Results for crystals of space group R3m: minimum direct gaps

For 11 crystals of space group R3m, minimum direct gaps were calculated with WC in SIESTA and are tabulated below. The geometries come from an earlier r2SCAN relaxation. The mean atomic mass is not a calculated result but follows from the formula.

```
crystal     mean atomic mass (u)  minimum direct gap (eV)
AlIn3As2P2                  72.9                     0.46
Zn5Te4Se                    91.6                     0.82
GaAlAs2                     61.6                     0.88
Al2Ga2InN5                  37.8                     1.07
MgZn4Te5                    92.4                     1.35
GaSiP                       42.9                     1.26
GeSn4Te4Se                 113.7                     0.42
AlSiP                       28.7                     1.80
MgHgTe2                    120.0                     0.47
InSiP                       58.0                     0.79
ScGe3H3O6                   27.8                     2.23
```

Where the minimum direct gap is larger, the mean atomic mass is usually lower. One case against the tendency is MgZn4Te5 versus InSiP: minimum direct gap 1.35 eV against 0.79 eV, but mean atomic mass 92.4 u against 58.0 u, so the mean atomic mass of MgZn4Te5 is higher.

The series AlSiP 1.80 eV, GaSiP 1.26 eV, InSiP 0.79 eV shows a minimum direct gap that falls at every step down the group. With 2.23 eV, ScGe3H3O6 tops the table in minimum direct gap. At the bottom is GeSn4Te4Se, with 0.42 eV.